## The band gaps of crystals of four elements from calculation

For 10 crystals of four elements, the band gaps were computed with VASP using MS0. The values are collected in the table below. The structures used here are those obtained from a preceding relaxation with HSE06. Unlike the other columns, the mean atomic mass requires no calculation, since it is fixed by the formula.

```
crystal     structure  mean atomic mass (u)  band gap (eV)
Li8SiSnO8        Amm2                    18            4.0
Li8ZrSnO8        Amm2                    22            3.8
Mg2CdSeS2      Cmc2_1                    51            3.1
K2Ge2Pb2O7        P-3                    58            3.4
InAg2BS4          I-4                    59            1.5
ZnGaAsS           R3m                    61            1.3
Ba2LaRuO6         P-1                    61            0.9
Cs2NiBrCl5       I4mm                    65            1.2
AlInAg2Se4        I-4                    84            1.0
Ga4CdSb4S         R3m                    91            0.2
```

The largest band gap in the table, 4.0 eV, belongs to Li8SiSnO8, whereas Ga4CdSb4S has the smallest, 0.2 eV. Crystals with a higher mean atomic mass tend to have a smaller band gap.

The tendency is not without exceptions. Thus Cs2NiBrCl5 has a higher mean atomic mass than Ba2LaRuO6 (65 u against 61 u), yet its band gap is larger: 1.2 eV compared with 0.9 eV. Averaged over the 4 crystals that contain oxygen, the band gap is 3.0 eV, whereas the others average 1.4 eV.